All entries are calculated values: the band gap, effective electron mass and mean nearest-neighbour distance of 10 crystals of four elements, computed with SOGGA11 using VASP.

| crystal | band gap (eV) | electron mass (mₑ) | mean nearest-neighbour distance (Å) |
|---|---|---|---|
| Zn2GeSnAs4 (I-4) | 0.3 | 0.03 | 2.47 |
| CaAlBiO (P6_3mc) | 1.0 | 0.18 | 2.18 |
| Mg2GeSnP4 (I-4) | 1.0 | 0.43 | 2.41 |
| Cd2SiSnP4 (I-4) | 1.2 | 0.18 | 2.36 |
| CaAlSbO (P6_3mc) | 1.3 | 0.25 | 2.16 |
| Mg2AlAgS4 (Aem2) | 1.8 | 0.25 | 2.35 |
| CaAlAsO (P6_3mc) | 2.0 | 0.30 | 2.09 |
| CaAlPO (P6_3mc) | 2.3 | 0.34 | 2.06 |
| BaAlGaO4 (P6_3) | 4.5 | 0.48 | 1.95 |
| Ba2Al3GaO8 (P3) | 4.7 | 0.50 | 1.94 |

A larger band gap is, for most entries, accompanied by a smaller mean nearest-neighbour distance. Compared with CaAlBiO, Cd2SiSnP4 combines a larger band gap (1.2 eV versus 1.0 eV) with a larger mean nearest-neighbour distance (2.36 Å versus 2.18 Å), contrary to the tendency stated above. No crystal in the table exceeds the band gap of Ba2Al3GaO8 (4.7 eV), and none falls below that of Zn2GeSnAs4 (0.3 eV). Down the group, the band gap falls at each step: CaAlPO 2.3 eV, CaAlAsO 2.0 eV, CaAlSbO 1.3 eV, CaAlBiO 1.0 eV. The 3 crystals that contain tin have a mean band gap of 0.8 eV, compared with 2.5 eV for the others.